Table of band gap, effective electron mass and effective hole mass for crystals that contain oxygen

The table lists the band gap, effective electron mass and effective hole mass of 7 crystals that contain oxygen, calculated with PBE+U in GPAW. Before these calculations, the crystal structures were relaxed with PBEsol.

```
crystal     structure  band gap (eV)  electron mass (mₑ)  hole mass (mₑ)
CuAuO            Cmme           0.41               0.551           0.200
Cu4SO           P-43m           1.60               0.501           0.508
VGaO4            Cmmm           0.77               0.765           1.810
Ta2ZnO6      P4_2/mnm           2.92               0.942           1.900
Li2TaAsO6         R-3           2.90               0.681           2.253
CaTa2O6      P4_2/mnm           2.72               2.328           2.511
NaLiAlCoO4         Cm           2.93               1.596           5.218
```

Crystals with a larger band gap mostly had a larger effective hole mass as well. This did not hold for Ta2ZnO6 and CaTa2O6. Ta2ZnO6 had a larger band gap (2.92 eV, against 2.72 eV for CaTa2O6), and yet its effective hole mass was smaller: 1.900 mₑ against 2.511 mₑ. The effective hole mass ranged from 0.200 mₑ for CuAuO to 5.218 mₑ for NaLiAlCoO4.